# Crystals that contain strontium: minimum direct gap and refractive index

VASP calculations with PBE give the minimum direct gap and refractive index of the 17 crystals that contain strontium listed here.

```
crystal             minimum direct gap (eV)  long-wavelength refractive index
SrF2 (fluorite)                         6.9                             1.489
SrCaF4 (P4/mmm)                         6.8                             1.496
BaSrCl2F2 (Imma)                        5.7                             1.702
SrMgBr4 (R-3m)                          3.1                             1.912
SrNbAsO6 (P312)                         2.3                             2.026
BaSrHf2O6 (Imm2)                        3.9                             2.123
RbSrLaWO6 (F-43m)                       2.6                             2.142
BaSrZrHfO6 (I-4)                        3.7                             2.151
BaSrZr2O6 (Fm-3m)                       3.2                             2.175
Sr2ScTaO6 (Pmm2)                        1.7                             2.176
SrSe (rock salt)                        2.8                             2.277
Sr2ZrTiO6 (Fm-3m)                       2.4                             2.305
SrLi3AlTe4 (P-43m)                      1.4                             2.372
BaSrTi2O6 (I4mm)                        1.8                             2.428
SrTe (rock salt)                        2.5                             2.437
BaSr2Ti3O9 (P-3m1)                      2.0                             2.545
SrTi2SnO6 (Fm-3m)                       1.6                             2.804
```

The minimum direct gap ranges from 1.4 eV for SrLi3AlTe4 to 6.9 eV for SrF2. Minimum direct gap and refractive index tend to move in opposite directions across the table. An exception is SrTe: its minimum direct gap is larger than that of Sr2ScTaO6 (2.5 eV against 1.7 eV), yet its refractive index is higher (2.437 against 2.176). Averaged over the 3 crystals that contain fluorine, the minimum direct gap is 6.5 eV. The remaining crystals average 2.5 eV.